We calculated the electron affinity, band gap, ionisation energy and surface energy of 10 films that contain oxygen with PW91, using SIESTA, and collected the results in the table.

```
crystal        crystal structure    film  electron affinity (eV)  band gap (eV)  ionisation energy (eV)  surface energy (J/m²)
BaO2(001)                 I4/mmm   3.5 Å                   1.242          2.732                    3.97                  0.303
MgO(001)               rock salt  10.5 Å                   1.313          3.797                    5.11                  1.014
Al2O3(100)                  C2/m  17.4 Å                   2.774          4.240                    7.01                  0.848
Mg2ZnO3(001)                Immm   4.5 Å                   3.206          0.368                    3.57                  2.385
MgZnO2(11-20)               P3m1   6.6 Å                   3.520          2.302                    5.82                  1.262
ZrSiO4(110)                F-43m  11.7 Å                   4.242          1.168                    5.41                  1.410
ZnO(10-10)              wurtzite  11.2 Å                   4.846          1.107                    5.95                  1.070
GeO2(0001)                P3_121   7.7 Å                   5.728          2.383                    8.11                  0.855
Au2O3(010)                  Fdd2  13.0 Å                   6.319          0.161                    6.48                  1.233
SnO2(100)                 rutile  12.0 Å                   6.868          0.893                    7.76                  1.094
```

Crystals with a higher surface energy mostly have a smaller band gap. ZnO(10-10) and MgZnO2(11-20) break the rule: MgZnO2(11-20) has a higher surface energy (1.262 J/m² against 1.070 J/m²) and still a larger band gap (2.302 eV against 1.107 eV).